The table that follows gathers 8 crystals that contain oxygen together with their volume per atom, density, band gap and effective electron mass. The values are not measured but calculated, with PBEsol as implemented in VASP.

```
crystal,structure,volume per atom (Å³),density (g/cm³),band gap (eV),electron mass (mₑ)
AlGaO3,R32,9.146,5.25,4.011,0.314
Ga2O3,Pbcn,9.472,6.57,2.411,0.209
SrLi2TaNbO7,P4/mmm,11.736,5.75,1.579,0.408
Sr2GaSbO6,P4/mbm,12.280,6.26,0.820,0.271
Na2CaSiO4,I-42m,12.594,2.94,3.792,0.447
K2SrNiN6O12,Fm-3,12.778,2.96,1.083,3.745
KNaTaNbO6,R3,13.979,5.13,4.088,3.402
Ba2Bi2O5,P2_1/c,18.369,7.76,1.904,0.599
```

Of the crystals in the table, K2SrNiN6O12 has the largest effective electron mass, 3.745 mₑ, and Ga2O3 the smallest, 0.209 mₑ. There is a tendency, though not a strict one, for the effective electron mass to increase with the volume per atom. I note an exception in Ba2Bi2O5 and K2SrNiN6O12. Although Ba2Bi2O5 has a larger volume per atom (18.369 Å³) than K2SrNiN6O12 (12.778 Å³), its effective electron mass of 0.599 mₑ is smaller than the 3.745 mₑ found for K2SrNiN6O12. With a volume per atom of 12.594 Å³, Na2CaSiO4 is very close to K2SrNiN6O12 at 12.778 Å³. The effective electron mass, on the other hand, is 0.447 mₑ for Na2CaSiO4 and 3.745 mₑ for K2SrNiN6O12.

I note that PBEsol tends to give band gaps below the measured values. Whether all of these crystals can be synthesised is not something these calculations reveal, and some of them exist only on paper.